The table lists the mean nearest-neighbour distance, Poisson's ratio and Debye temperature of 13 crystals that contain aluminium, calculated with PET-MAD-S 1.6 in UPET.

\begin{tabular}{lrrrr}
\hline
crystal & structure & mean nearest-neighbour distance (Å) & Poisson's ratio & elastic Debye temperature (K) \\
\hline
AlGa5As3PN2 & Pm & 2.1685 & 0.2586 & 404 \\
Al3Ga2P4N & Imm2 & 2.2045 & 0.2379 & 528 \\
AlGa4P5 & Imm2 & 2.3598 & 0.2427 & 436 \\
Al5SbP4 & Imm2 & 2.4026 & 0.2553 & 451 \\
Al5SbAs2P2 & Imm2 & 2.4484 & 0.2582 & 397 \\
Al2NiRu & Heusler & 2.5299 & 0.2512 & 562 \\
TiAl4Cu & Cmme & 2.5567 & 0.3858 & 332 \\
Al5Sb3As2 & I-4m2 & 2.5779 & 0.2558 & 317 \\
Al5Pt & I4/mcm & 2.5913 & 0.2766 & 433 \\
Al5In2Sb6As & Cm & 2.6401 & 0.2780 & 253 \\
AlGaTe3 & C2/m & 2.6616 & 0.3029 & 215 \\
Al2Pb & Immm & 2.8766 & 0.3882 & 166 \\
SrMg2Al & P4/mmm & 3.1357 & 0.2454 & 306 \\
\hline
\end{tabular}

No crystal in the table exceeds the Poisson's ratio of Al2Pb (0.3882), and none falls below that of Al3Ga2P4N (0.2379). A higher Poisson's ratio is, for most entries, accompanied by a lower Debye temperature. The trend does not hold for Al5Pt and SrMg2Al. Although the Poisson's ratio of Al5Pt, 0.2766, is higher than that of SrMg2Al, 0.2454, the Debye temperature of Al5Pt (433 K) is higher than that of SrMg2Al (306 K). Al5Pt and Al5In2Sb6As have nearly the same Poisson's ratio (0.2766 and 0.2780) but clearly different Debye temperatures (433 K and 253 K). The 5 crystals that contain phosphorus have a mean Poisson's ratio of 0.2505, compared with 0.2980 for the others.